## Fluorine vacancies: defect formation energy and outward shift of the neighbours

This table shows the defect formation energy and outward shift of the neighbours of 7 fluorine vacancies. None of the values is measured: all were calculated in SevenNet with SevenNet-l3i5.

| crystal | crystal structure | defect | defect formation energy (eV) | mean outward shift of neighbours (Å) |
|---|---|---|---|---|
| AlF3 | Cmcm | F vacancy (site 2 of 4), cell of 23 atoms | 6.77 | 0.036 |
| Sr3CaHF7 | Amm2 | F vacancy (site 2 of 5), cell of 23 atoms | 6.33 | -0.063 |
| KH3F4 | R-3c | F vacancy (next to 3 H), cell of 31 atoms | 5.89 | 0.197 |
| CaClF | – | F vacancy (site 1 of 3), sheet, cell of 35 atoms | 4.46 | 0.133 |
| Li2TiF6 | P4_2/mnm | F vacancy (site 2 of 2), cell of 35 atoms | 4.40 | 0.257 |
| RbMgF3 | cubic perovskite | F vacancy, cell of 34 atoms | 5.51 | 0.237 |
| NaMgF3 | Pnma | F vacancy (3-fold site), cell of 39 atoms | 5.57 | 0.127 |

Crystals with a larger outward shift of the neighbours tend to have a lower defect formation energy. An exception is the F vacancy in AlF3. Its outward shift of the neighbours (0.036 Å) is larger than that of the F vacancy in Sr3CaHF7 (-0.063 Å), while its defect formation energy (6.77 eV) is higher than that of the F vacancy in Sr3CaHF7 (6.33 eV). Of all the crystals listed, the F vacancy in Li2TiF6 has the largest outward shift of the neighbours, at 0.257 Å. The smallest outward shift of the neighbours belongs to the F vacancy in Sr3CaHF7, at -0.063 Å.

These energies describe neutral defects, where any added or removed atoms are exchanged with the pure elements.